Below are the net spin moments per atom for 13 crystals that contain nickel, calculated with LDA as implemented in SIESTA 5.4.2. Before these calculations, all structures had been relaxed with PBE. Unlike the other columns, the mean atomic mass is simply worked out from the formula.

```json
[
  {"crystal": "FeNi3", "structure": "Cu3Au type", "mean atomic mass (u)": 58.0, "net moment per atom (μB)": 1.2},
  {"crystal": "FeCo2Ni2Ru", "structure": "Pm", "mean atomic mass (u)": 65.4, "net moment per atom (μB)": 1.0},
  {"crystal": "FeNiO2", "structure": "P2/m", "mean atomic mass (u)": 36.6, "net moment per atom (μB)": 0.0},
  {"crystal": "Ni2Au", "structure": "C2/m", "mean atomic mass (u)": 104.8, "net moment per atom (μB)": 0.4},
  {"crystal": "CoNi2Ru", "structure": "Cmmm", "mean atomic mass (u)": 69.3, "net moment per atom (μB)": 0.7},
  {"crystal": "Ni3Pt", "structure": "C2/c", "mean atomic mass (u)": 92.8, "net moment per atom (μB)": 0.6},
  {"crystal": "CrNiAs", "structure": "P-62m", "mean atomic mass (u)": 61.9, "net moment per atom (μB)": 1.0},
  {"crystal": "MnNi2Pt", "structure": "Pmmm", "mean atomic mass (u)": 91.9, "net moment per atom (μB)": 1.2},
  {"crystal": "Fe2CoNi", "structure": "Imm2", "mean atomic mass (u)": 57.3, "net moment per atom (μB)": 1.8},
  {"crystal": "FeCoNi2", "structure": "Pmm2", "mean atomic mass (u)": 58.0, "net moment per atom (μB)": 1.4},
  {"crystal": "Fe2CoNi2", "structure": "Cm", "mean atomic mass (u)": 57.6, "net moment per atom (μB)": 1.6},
  {"crystal": "Fe6Co6NiPt", "structure": "P4mm", "mean atomic mass (u)": 67.3, "net moment per atom (μB)": 2.0},
  {"crystal": "Al7Co2Ni2Cu4", "structure": "P3m1", "mean atomic mass (u)": 45.2, "net moment per atom (μB)": 0.2}
]
```

In this table the mean atomic mass and the net spin moment per atom show no clear relation to each other. For the 7 crystals that contain iron, the mean net spin moment per atom is 1.3 μB. The rest of the table averages 0.7 μB.

Keep in mind that this kind of calculation says nothing about whether every one of these crystals can be made. Some are known only on paper.